For 9 films with (001) faces, the table shows work function and density of states near the Fermi level. These are results of LDA calculations run in Quantum ESPRESSO.

```
crystal         crystal structure                     film  work function (eV)  DOS within 0.2 eV of the Fermi level (states/eV per atom)
VO2(001)                 P4_2/mnm                    5.4 Å                5.30                                                      0.673
Ti2Al3Ga(001)                   –  12 Å, Ga at the surface                4.42                                                      0.472
TiSi(001)                       –  10 Å, Si at the surface                4.32                                                      0.831
Al5Cu(001)                      –  13 Å, Al at the surface                4.32                                                      0.384
HfSi(001)                    Pnma                    7.8 Å                4.27                                                      0.786
TiSi2(001)                      –   8 Å, Ti at the surface                3.98                                                      0.750
ZrS(001)                   P4/nmm                   16.1 Å                3.62                                                      0.572
Hf2V3Si10(001)                  –  10 Å, Hf at the surface                3.48                                                      0.609
TiN(001)                rock salt                    6.3 Å                3.16                                                      0.385
```

- No clear pattern links the density of states near the Fermi level to the work function among these crystals.
- Mean density of states near the Fermi level: 0.744 states/eV per atom for the 4 crystals that contain silicon, 0.497 states/eV per atom for the rest.
- Al5Cu(001) (4.32 eV) and HfSi(001) (4.27 eV) are close in work function, yet their density of states near the Fermi level values, 0.384 states/eV per atom and 0.786 states/eV per atom, differ clearly.
- The density of states near the Fermi level ranges from 0.384 states/eV per atom for Al5Cu(001) to 0.831 states/eV per atom for TiSi(001).